**Computed formation energy, mean nearest-neighbour distance and net spin moment per atom for a set of crystals of space group C2/m**

The 16 crystals of space group C2/m below are listed with their formation energy, mean nearest-neighbour distance and net spin moment per atom, computed by PBEsol in VASP. The mean atomic mass is not a calculated result. It follows from the chemical formula.

| crystal | formation energy (eV/atom) | mean atomic mass (u) | mean nearest-neighbour distance (Å) | net moment per atom (μB) |
|---|---|---|---|---|
| Mn2FeCo5 | 0.10 | 58 | 2.416 | 2.01 |
| Mn2Fe5Co | 0.06 | 56 | 2.396 | 1.84 |
| FeCo2Pd2 | 0.05 | 77 | 2.480 | 1.39 |
| Co7Rh | 0.05 | 64 | 2.446 | 1.53 |
| Co6Ir | 0.05 | 78 | 2.440 | 1.35 |
| Ni3Pd | 0.03 | 71 | 2.473 | 0.58 |
| MnZn13 | -0.02 | 65 | 2.535 | 0.10 |
| Al2CoRh | -0.47 | 54 | 2.493 | 0.16 |
| LaCoP3 | -0.53 | 58 | 2.274 | 0.11 |
| Fe3S4 | -0.57 | 42 | 2.193 | 0.11 |
| NiCuO2 | -0.76 | 39 | 1.845 | 0.00 |
| Cr2CuO3 | -1.22 | 36 | 2.007 | 0.17 |
| CrAuO2 | -1.32 | 70 | 2.003 | 0.00 |
| LiFeS2O8 | -1.56 | 21 | 1.556 | 0.42 |
| HfRuPb2O6 | -1.86 | 79 | 2.109 | 0.20 |
| Li3TiAl2O6 | -2.72 | 18 | 1.967 | 0.08 |

Crystals with a higher formation energy tend to have a larger net spin moment per atom. Counter to this, MnZn13 combines a higher formation energy than LiFeS2O8 (-0.02 eV/atom against -1.56 eV/atom) with a smaller net spin moment per atom (0.10 μB against 0.42 μB). Mean net spin moment per atom: 1.20 μB for the 7 crystals that contain cobalt, 0.18 μB for the rest.